### Density, Young's modulus and Debye temperature of crystals of four elements

For 9 crystals of four elements, the density, Young's modulus and Debye temperature given here were calculated with PET-OMAD-S+D3(BJ), using UPET 0.3.1.

```
crystal     structure  density (g/cm³)  Young's modulus (GPa)  elastic Debye temperature (K)
Al8Sb6AsP        Amm2             4.17                   76.5                         298.32
Mg3Zn4CdS8         Pm             3.56                   59.1                         302.63
Ga4SbAs2P       P-42m             5.33                   94.9                         310.33
AlGaInP3         Imm2             3.96                   94.8                         364.01
Al6GaAs6P        Imm2             3.86                   95.1                         367.27
Al4B3As6N         R3m             4.34                  110.6                         408.15
Zn2GeSnN4          Pc             6.49                  199.2                         498.25
Y2ScAlN4         P2/m             5.40                  296.3                         683.64
Sc2Al3InN6       Amm2             5.17                  382.5                         842.08
```

The density ranges from 3.56 g/cm³ for Mg3Zn4CdS8 to 6.49 g/cm³ for Zn2GeSnN4. In general, the Young's modulus tends to be higher where the density is higher, though not in every case. Not every pair follows the pattern. For Al8Sb6AsP and Al6GaAs6P, the densities are 4.17 g/cm³ and 3.86 g/cm³, so Al8Sb6AsP has the higher density, yet the Young's moduli are 76.5 GPa and 95.1 GPa, and the Young's modulus of Al8Sb6AsP is the lower one. Ga4SbAs2P and Y2ScAlN4 have nearly the same density, 5.33 g/cm³ and 5.40 g/cm³, but clearly different Young's moduli, 94.9 GPa and 296.3 GPa.